This section reports the surface energy and mean nearest-neighbour distance of 15 films that contain aluminium. The values were computed at the SevenNet-l3i5+D3(BJ) level using SevenNet 0.13.0.

| crystal | crystal structure | film | surface energy (J/m²) | mean nearest-neighbour distance (Å) |
|---|---|---|---|---|
| AlSb(110) | zinc blende | 4.4 Å | 0.627 | 2.64 |
| AlAgS2(110) | I-42d | 9.9 Å | 0.704 | 2.29 |
| GaAlAs2(11-20) | P3m1 | 4.0 Å | 0.727 | 2.41 |
| AlGa3As2P2(010) | Cm | 7.9 Å | 0.961 | 2.36 |
| AlCuNCl(11-20) | P3m1 | 6.5 Å | 1.101 | 1.95 |
| AlGaBP3(010) | Imm2 | 7.2 Å | 1.163 | 2.14 |
| AlInCu2O4(010) | C2/m | 4.5 Å | 1.220 | 1.86 |
| AlP(110) | zinc blende | 5.8 Å | 1.223 | 2.34 |
| AlAgO2(010) | Pna2_1 | 10.3 Å | 1.607 | 1.89 |
| YAlO3(11-20) | R-3c | 7.9 Å | 1.641 | 1.94 |
| LiAlO2(001) | P4_12_12 | 9.4 Å | 1.954 | 1.78 |
| AlGaO3(10-11) | R-3 | 8.1 Å | 2.019 | 1.81 |
| AlGa2N3(11-20) | P3m1 | 9.5 Å | 2.280 | 1.88 |
| Al2SiGeO7(010) | Cm | 3.9 Å | 2.325 | 1.77 |
| AlN(110) | zinc blende | 9.3 Å | 2.724 | 1.85 |

The surface energy and the mean nearest-neighbour distance tend to move in opposite directions. The tendency does not hold for AlP(110) and AlCuNCl(11-20). Of the two, AlP(110) has the higher surface energy, at 1.223 J/m² compared with 1.101 J/m². Its mean nearest-neighbour distance, however, is larger: 2.34 Å compared with 1.95 Å. AlInCu2O4(010) and AlP(110) have nearly the same surface energy, at 1.220 J/m² and 1.223 J/m². Their mean nearest-neighbour distances, however, differ clearly: 1.86 Å and 2.34 Å.